Calculated values of substitution energy, distance to the site's neighbours and maximum atomic spin moment for point defects in crystals that contain chlorine

This table collects our r2SCAN+D3(BJ) results for the substitution energy, distance to the site's neighbours and maximum atomic spin moment of 6 point defects in crystals that contain chlorine. We run all calculations in the unnamed plane-wave code.

| crystal | crystal structure | defect | substitution energy (eV) | mean distance to neighbours (Å) | max. spin moment of an atom (μB) |
|---|---|---|---|---|---|
| K3I2Cl | P-3m1 | Te-doped, cell of 24 atoms | 2.9 | 3.50 | 0.64 |
| CaCl2 | R-3m | Se-doped, cell of 48 atoms | 3.7 | 3.02 | 0.63 |
| CdCl2 | P-4m2 | Cu-doped, cell of 24 atoms | 2.2 | 2.25 | 0.59 |
| ZrI2Cl2 | P2/c | S-doped, cell of 30 atoms | 2.1 | 2.42 | 0.42 |
| SbI3Cl8 | P-1 | Se-doped, cell of 36 atoms | 1.4 | 2.45 | 0.42 |
| BeCl2 | Ibam | Se-doped, cell of 30 atoms | 2.9 | 2.21 | 0.38 |

In most cases, a larger maximum atomic spin moment goes with a larger distance to the site's neighbours. The tendency does not hold for Cu-doped CdCl2 and Se-doped SbI3Cl8. Although Cu-doped CdCl2 has the larger maximum atomic spin moment of the two, 0.59 μB against 0.42 μB, its distance to the site's neighbours of 2.25 Å is smaller than the 2.45 Å of Se-doped SbI3Cl8. Defect energies refer to neutral defects, with atoms exchanged with the pure elements.